# Computed values of maximum zone-centre phonon frequency without LO shift and Young's modulus for crystals that contain zirconium

The following table gives 15 crystals that contain zirconium together with their maximum zone-centre phonon frequency without LO shift and Young's modulus, as obtained from PET-OMat-S calculations run in UPET.

```
crystal            max. phonon at Γ, no LO shift (cm⁻¹)  Young's modulus (GPa)
ZrCuPb2 (P4/nmm)                                  156.3                   37.6
ZrNbCu2 (Pmma)                                    254.7                   72.7
ZrNiGe2 (Pmn2_1)                                  268.6                  100.5
ZrTaCu2 (Pmma)                                    260.4                  104.6
ZrSi5Ge2C4 (Pmm2)                                 712.8                  106.2
ZrTa7Si8 (Amm2)                                   403.7                  163.3
ZrTiNi2Si4 (Pm)                                   409.6                  173.5
ZrZnAl2N4 (Pm)                                    737.7                  190.7
ZrHfInC (P-6m2)                                   578.4                  192.6
Zr2Ti2Si5Ge3 (C2)                                 357.9                  203.2
ZrTiMoN3 (P3m1)                                   549.2                  257.0
ZrGeO4 (Pmn2_1)                                   759.6                  262.0
ZrSiGe4N8 (C2/m)                                  815.2                  331.7
ZrMoN2 (P-6)                                      647.2                  332.0
ZrTa3C4 (C2/m)                                    643.2                  457.3
```

The maximum zone-centre phonon frequency without LO shift follows the Young's modulus fairly well here. In most pairs of crystals, the one with the higher Young's modulus also has the higher maximum zone-centre phonon frequency without LO shift. Look at Zr2Ti2Si5Ge3 and ZrSi5Ge2C4 to see that the rule is not strict: Zr2Ti2Si5Ge3 has a higher Young's modulus (203.2 GPa against 106.2 GPa), but a lower maximum zone-centre phonon frequency without LO shift (357.9 cm⁻¹ against 712.8 cm⁻¹). Comparing ZrTiMoN3 with ZrZnAl2N4 gives another counterexample. The Young's modulus of ZrTiMoN3, at 257.0 GPa, is higher than the 190.7 GPa of ZrZnAl2N4, whereas its maximum zone-centre phonon frequency without LO shift, at 549.2 cm⁻¹, is lower than the 737.7 cm⁻¹ found for ZrZnAl2N4. Of all the crystals in the table, ZrTa3C4 has the highest Young's modulus, at 457.3 GPa, and ZrCuPb2 the lowest Young's modulus, at 37.6 GPa. Calculations of this kind do not tell us whether all of these crystals can actually be made, and some of them exist only on paper.